The table below lists the formation energy, mean nearest-neighbour distance and density of 20 crystals that contain tantalum, which we calculate with PBE in VASP.

```
crystal      structure  formation energy (eV/atom)  mean nearest-neighbour distance (Å)  density (g/cm³)
Ta2Zn2O7          C2/m                      −2.271                                 1.90            6.516
TaNbN2            Ama2                      −1.166                                 2.23           11.457
Ta3Nb3CN5           Pm                      −1.051                                 2.09           10.729
Ta3SnS6       P6_3/mcm                      −1.020                                 2.52            6.604
Ta3S4           P6_3/m                      −0.993                                 2.49            8.233
Zr2TaC3          P-3m1                      −0.865                                 2.29            8.932
TaNbCN            Pmma                      −0.848                                 2.22           11.364
Ta2NbMoP4           Pm                      −0.785                                 2.48            8.817
Ta9Co2S6         P-62m                      −0.747                                 2.46           10.517
Zr2Ta4WC7           Cm                      −0.639                                 2.22           12.040
Hf2Ta3WC6           Cm                      −0.638                                 2.23           13.950
Ti2TaPd3Ge3       Amm2                      −0.573                                 2.57            9.424
Ta2WC3          I4/mmm                      −0.350                                 2.21           14.653
TaCoRhRu          Pmmm                      −0.325                                 2.68           13.246
Ta3Nb4Ru7         P4mm                      −0.258                                 2.72           11.978
TaInCoRu          P4mm                      −0.187                                 2.68           12.023
TaNbSi2           R-3m                      −0.132                                 2.57            8.005
TaCo2Cu         P4/mmm                      −0.090                                 2.54           11.838
TaNb              Cmmm                       0.001                                 2.87           12.483
TaAlAgRu         I-4m2                       0.023                                 2.71           10.800
```

At the top of the range for formation energy stands TaAlAgRu with 0.023 eV/atom. At the bottom stands Ta2Zn2O7 with −2.271 eV/atom. In most cases, a larger mean nearest-neighbour distance goes together with a higher formation energy.

Compare Ta3SnS6 with Ta2WC3: Ta3SnS6 has the larger mean nearest-neighbour distance, 2.52 Å against 2.21 Å, while its formation energy of −1.020 eV/atom is lower than the −0.350 eV/atom of Ta2WC3. For the 4 crystals that contain ruthenium, the mean formation energy is −0.187 eV/atom. For all others it is −0.760 eV/atom.

Whether all of these crystals can be made remains open, since calculations of this kind do not show it. Some exist only on paper.